**Calculated volume per atom, density and density of states near the Fermi level for crystals that contain lead**

This table holds calculated volume per atom, density and density of states near the Fermi level for 14 crystals that contain lead. The method is PBEsol, and the program is VASP 6.6.1. Mean atomic mass is given for reference. It is determined by the formula, not computed.

| crystal | mean atomic mass (u) | volume per atom (Å³) | density (g/cm³) | DOS within 0.2 eV of the Fermi level (states/eV per atom) |
|---|---|---|---|---|
| SiSnPbC (Pmm2) | 92 | 22.168 | 6.9 | 0.30 |
| Li2InPb (Heusler) | 84 | 20.117 | 6.9 | 0.33 |
| SnPb (Pmma) | 163 | 38.070 | 7.1 | 0.19 |
| SnPb4Se5 (I-4m2) | 134 | 31.030 | 7.2 | 0.24 |
| Sc4HgPb (P-6m2) | 98 | 22.124 | 7.4 | 1.40 |
| BaZrNbPbO6 (Pmm2) | 62 | 13.961 | 7.4 | 0.29 |
| CaZn2Pb2 (P4/nmm) | 117 | 24.972 | 7.8 | 0.29 |
| Ti2Sn2Pb3C3 (P3m1) | 99 | 20.379 | 8.1 | 0.75 |
| SrRhPbO4 (I4mm) | 66 | 13.553 | 8.1 | 0.56 |
| LiTbPb (half-Heusler) | 124 | 24.175 | 8.5 | 3.79 |
| Li4HgRh2Pb (R3m) | 80 | 15.505 | 8.6 | 0.35 |
| Tl2NiPbTe4 (I-42m) | 148 | 28.381 | 8.7 | 0.71 |
| Fe4HgPb (P-6m2) | 105 | 14.783 | 11.8 | 0.99 |
| Pt4GePb (P-6m2) | 177 | 16.594 | 17.7 | 0.59 |

The volume per atom ranges from 13.553 Å³ for SrRhPbO4 up to 38.070 Å³ for SnPb. Crystals with a larger volume per atom mostly have a higher mean atomic mass too. Compare CaZn2Pb2 and Pt4GePb. The volume per atom of CaZn2Pb2 is larger, 24.972 Å³ against 16.594 Å³, but its mean atomic mass is lower: 117 u against 177 u. SiSnPbC and Fe4HgPb also break the tendency. SiSnPbC has the larger volume per atom of the two, 22.168 Å³ against 14.783 Å³, while its mean atomic mass of 92 u is lower than the 105 u of Fe4HgPb. The 4 crystals that contain tin have a mean volume per atom of 27.912 Å³. The others average 19.416 Å³.